For this numerical experiment the band gaps of 11 crystals that contain oxygen were calculated with PBEsol, using VASP, and the results are collected in the following table. All calculations start from crystal structures that had been relaxed beforehand with PBE. The mean atomic mass listed for each crystal follows from its formula alone and does not come from the calculations.

```
crystal      structure  mean atomic mass (u)  band gap (eV)
MgCd7O8            R3m                  58.7            0.0
NbTeO             Cmmm                  78.8            0.0
Si2SnCO8          Cmmm                  26.2            1.9
PbTiO3            Amm2                  60.6            2.2
WGeO5             Amm2                  48.1            0.0
Ba2ZrO4         I4/mmm                  61.4            3.0
HfMoO5            Amm2                  50.6            0.0
BeGa2O4         P2_1/m                  30.4            2.5
CsCa2Nb3O10     P4/mmm                  40.7            1.5
ZnFeNiO4          Imma                  34.8            0.0
Ba2TiSnO6         Pmm2                  53.7            1.7
```

Across this table, the mean atomic mass and the band gap show no clear relation to each other.